Elastic constant C13, mean nearest-neighbour distance and elastic constant C11 across crystals of space group P-3m1

Below are elastic constant C13, mean nearest-neighbour distance and elastic constant C11 of 9 crystals of space group P-3m1. All values come from SevenNet-l3i5 calculations in SevenNet 0.13.0.

```
crystal     C13 (GPa)  mean nearest-neighbour distance (Å)  C11 (GPa)
Nb4BPO2           186                                 2.30        310
Al2GaInO6         121                                 1.93        295
Ba3ZrSn2O9         88                                 2.27        262
MnAg2N2            54                                 2.20        202
Sr2CrGeO6          27                                 2.09        134
Mg2ZrHfSi2         59                                 2.74        101
BaCa2F6            51                                 2.39         95
RbAgCl2            20                                 2.98         34
KAgBr2             17                                 3.06         30
```

Where the elastic constant C11 is higher, the elastic constant C13 is mostly higher as well. The trend does not hold for MnAg2N2 and Mg2ZrHfSi2. With 202 GPa against 101 GPa, the elastic constant C11 of MnAg2N2 is higher, while its elastic constant C13, 54 GPa against 59 GPa, is lower. Averaged over the 4 crystals that contain oxygen, the elastic constant C11 is 250 GPa. For the rest it is 92 GPa. The highest elastic constant C11 is found for Nb4BPO2 and the lowest elastic constant C11 for KAgBr2, at 310 GPa and 30 GPa.